# Computed ionisation energy, band gap and electron affinity for films with (001) faces that contain selenium

This table gives calculated values, not measured ones: the ionisation energy, band gap and electron affinity of 6 films with (001) faces that contain selenium, obtained with r2SCAN in GPAW 26.7.0. All calculations use structures relaxed beforehand with PBEsol.

```
crystal	crystal structure	film	ionisation energy (eV)	band gap (eV)	electron affinity (eV)
Os3Te2Se4(001)	–	9 Å, Te at the surface	4.676	0.313	4.4
OsSe2(001)	–	9 Å, Se at the surface	4.911	0.382	4.5
TlHgSe(001)	–	7 Å, Tl at the surface	4.357	0.689	3.7
PbSe(001)	rock salt	15.4 Å	4.494	0.871	3.6
KHgSe(001)	–	7 Å, K at the surface	3.377	1.235	2.1
Hf3Se2O4(001)	–	8 Å, Se at the surface	6.103	1.270	4.8
```

Crystals with a higher ionisation energy mostly have a larger electron affinity as well. The tendency does not hold between PbSe(001) and TlHgSe(001): the ionisation energy is 4.494 eV for PbSe(001) and 4.357 eV for TlHgSe(001), but the electron affinity is 3.6 eV for PbSe(001) and 3.7 eV for TlHgSe(001), so PbSe(001) has the smaller electron affinity.